Computed band gaps, crystals that contain fluorine

We calculate the band gaps of 14 crystals that contain fluorine with HSE06, using VASP, and collect the results in the table below. The crystal structures used here are relaxed beforehand with PBE. We take the mean atomic mass from the formula, not from the calculations.

| crystal | structure | band gap (eV) | mean atomic mass (u) |
|---|---|---|---|
| NaF | rock salt | 8.25 | 20.99 |
| LiMnF3 | Pccn | 4.90 | 23.77 |
| Na2NiF6 | Fm-3m | 3.96 | 24.30 |
| CaCdF4 | Pmmn | 6.27 | 38.08 |
| RbMnF3 | cubic perovskite | 4.22 | 39.48 |
| K2PtF6 | P-3m1 | 4.70 | 43.03 |
| Na2YAuF6 | Fm-3m | 2.50 | 44.58 |
| Ca2PbF6 | P-3m1 | 6.23 | 44.59 |
| Rb2PtF6 | P-3m1 | 4.77 | 53.33 |
| Cs2RbGaF6 | Fm-3m | 8.03 | 53.50 |
| LuF3 | P-3m1 | 9.40 | 57.99 |
| Cs2PtF6 | P-3m1 | 4.80 | 63.88 |
| Cs2CdF4 | I4/mmm | 6.01 | 64.89 |
| PbF2 | Pnma | 5.72 | 81.73 |

We find no clear link between mean atomic mass and band gap in these data.